This table lists the volume per atom, density and maximum zone-centre phonon frequency without LO shift of 10 crystals of two elements. The values were calculated with PBE+SOC in SIESTA.

```
crystal,structure,volume per atom (Å³),density (g/cm³),"max. phonon at Γ, no LO shift (cm⁻¹)"
Li2F,CdI2 type,12.2,1.49,541
Ag2F,CdI2 type,15.4,8.45,253
SrO,rock salt,17.6,4.88,208
Ag2O,Pn-3m,18.7,6.86,522
KF,rock salt,19.8,2.44,180
In2O,Pn-3m,23.2,5.87,264
RbF,rock salt,23.4,3.71,142
NaBr,rock salt,27.4,3.11,139
CsF,rock salt,27.8,4.54,119
InAs,zinc blende,29.9,5.27,208
```

Among these crystals, the maximum zone-centre phonon frequency without LO shift is highest for Li2F, with 541 cm⁻¹. It is lowest for CsF, with 119 cm⁻¹. The volume per atom and the maximum zone-centre phonon frequency without LO shift seem to move in opposite directions. There may be exceptions to this.

Comparing In2O and SrO shows an exception. The volume per atom is larger for In2O (23.2 Å³) than for SrO (17.6 Å³). The maximum zone-centre phonon frequency without LO shift, however, is higher for In2O (264 cm⁻¹) than for SrO (208 cm⁻¹). InAs and RbF are another exception. InAs has the larger volume per atom, with 29.9 Å³ against 23.4 Å³. Still, its maximum zone-centre phonon frequency without LO shift of 208 cm⁻¹ is higher than the 142 cm⁻¹ of RbF. The crystals KF 180 cm⁻¹, RbF 142 cm⁻¹, CsF 119 cm⁻¹ differ in only one element. This element moves down the group, and the maximum zone-centre phonon frequency without LO shift decreases each time.